### Crystals with the Heusler structure: volume per atom, bulk modulus and transverse speed of sound

This page collects calculated volume per atom, bulk modulus and transverse speed of sound for 10 crystals with the Heusler structure. The calculations used PET-MAD-S 1.6 as implemented in UPET.

| crystal | volume per atom (Å³) | bulk modulus (GPa) | transverse speed of sound (km/s) |
|---|---|---|---|
| Al2NiRu | 12.5 | 185 | 3.941 |
| Ru2SiGe | 13.0 | 217 | 3.529 |
| AlGaRh2 | 13.3 | 182 | 3.059 |
| TiAlRu2 | 13.9 | 191 | 3.429 |
| AlRu2Mo | 14.2 | 220 | 3.010 |
| PtWGe2 | 15.0 | 208 | 2.206 |
| LiAlAg2 | 15.6 | 78 | 2.361 |
| Ca2AuP | 22.5 | 54 | 2.323 |
| Sr2AuP | 26.4 | 47 | 2.113 |
| Ba2AuP | 30.5 | 42 | 1.806 |

- The volume per atom mostly runs against the transverse speed of sound. A crystal whose transverse speed of sound is higher usually has a smaller volume per atom.
- TiAlRu2 goes against this tendency. Its transverse speed of sound is higher than that of AlGaRh2 (3.429 km/s against 3.059 km/s), yet its volume per atom is larger (13.9 Å³ against 13.3 Å³).
- The series Ca2AuP 22.5 Å³, Sr2AuP 26.4 Å³, Ba2AuP 30.5 Å³ shows the volume per atom increasing with each heavier element of the group.
- The volume per atom is largest for Ba2AuP and smallest for Al2NiRu, with values of 30.5 Å³ and 12.5 Å³.